Data set: distance to the site's neighbours and change in volume per atom of lead-doped crystals that contain oxygen

Here we report the distance to the site's neighbours and change in volume per atom for 10 lead-doped crystals that contain oxygen, all calculated with SevenNet-l3i5 using SevenNet 0.13.0.

| crystal | crystal structure | defect | mean distance to neighbours (Å) | change in volume (%) |
|---|---|---|---|---|
| CaTiGeO5 | C2/c | Pb-doped, cell of 32 atoms | 2.05 | 3.638 |
| RbSn2P3O12 | R-3 | Pb-doped, cell of 36 atoms | 2.18 | 1.444 |
| Ba2SnO4 | I4/mmm | Pb-doped, cell of 35 atoms | 2.19 | 1.529 |
| Sc2FeBiO6 | R3 | Pb-doped, cell of 40 atoms | 2.21 | 2.920 |
| ScAlIn2O6 | R3 | Pb-doped, cell of 40 atoms | 2.32 | 1.720 |
| In2O3 | R-3c | Pb-doped, cell of 30 atoms | 2.35 | 1.858 |
| InCuO2 | P6_3/mmc | Pb-doped, cell of 32 atoms | 2.42 | 3.146 |
| BaCu2O2 | I4_1/amd | Pb-doped, cell of 30 atoms | 2.46 | 3.515 |
| Li2TaNbO6 | R3 | Pb-doped, cell of 40 atoms | 2.53 | 5.651 |
| Sr2HfTiO6 | I4/m | Pb-doped, cell of 30 atoms | 2.87 | 0.270 |

Pb-doped Li2TaNbO6 has the largest change in volume per atom in the table, at 5.651 %, and Pb-doped Sr2HfTiO6 has the smallest, at 0.270 %. We see no clear link between the change in volume per atom and the distance to the site's neighbours across this table.